**Data on crystals that contain lithium: band gaps**

For 8 crystals that contain lithium, the band gaps given here were obtained from rev-vdW-DF2 calculations carried out with VASP 6.6.1. The crystal structures used here had been relaxed beforehand with PBE. Unlike the other columns, the mean atomic mass is derived from the formula rather than calculated.

| crystal | structure | mean atomic mass (u) | band gap (eV) |
|---|---|---|---|
| Li4BrCl3 | R-3m | 26.75 | 5.008 |
| Li2MgPbP2O8 | P-3 | 31.09 | 4.787 |
| CsLi3S2 | P-3m1 | 36.31 | 2.536 |
| LiNbO3 | R-3c | 29.57 | 2.486 |
| CsLi2AuS2 | C2/m | 67.98 | 2.480 |
| CsLiAu2S2 | C2/m | 99.65 | 1.987 |
| LiInTe2 | I-42d | 94.24 | 1.319 |
| Li2LuIn | Heusler | 75.92 | 0.000 |

There is a general tendency for the mean atomic mass to be lower in crystals whose band gap is larger. CsLiAu2S2 and Li2LuIn go against this: CsLiAu2S2 has the larger band gap of the two (1.987 eV against 0.000 eV), yet its mean atomic mass is higher (99.65 u against 75.92 u).